## Formation energy and density of crystals of three elements

What follows are the calculated formation energy and density of 12 crystals of three elements. The method was PBE+D3, and the program was VASP.

```
crystal  structure  formation energy (eV/atom)  density (g/cm³)
Mg4CdO5       Immm                     −2.4104             4.69
Al6PN5        P3m1                     −1.1722             3.09
SiGeS4         I-4                     −0.5634             2.75
LiAsSe2     P4/mmm                     −0.5162             5.08
LiAsSe2       C2/m                     −0.5852             4.70
Al2SeS         R3m                     −0.8151             2.91
Zn2AgAu    Heusler                     −0.2437            11.49
CsRb3H4      Pm-3m                     −0.1738             2.88
LiSbTe2       R-3m                     −0.4665             5.72
CaMg4O5       Immm                     −2.7986             3.50
Mg4ZnO5       Immm                     −2.5352             4.26
Mg4HgO5       Immm                     −2.1910             5.92
```

Of all the crystals here, Zn2AgAu has the highest density, at 11.49 g/cm³. SiGeS4 has the lowest, at 2.75 g/cm³. For this set of crystals, the formation energy does not track the density. In Mg4ZnO5 4.26 g/cm³, Mg4CdO5 4.69 g/cm³, Mg4HgO5 5.92 g/cm³, a single element moves down its group. The density climbs steadily along the way.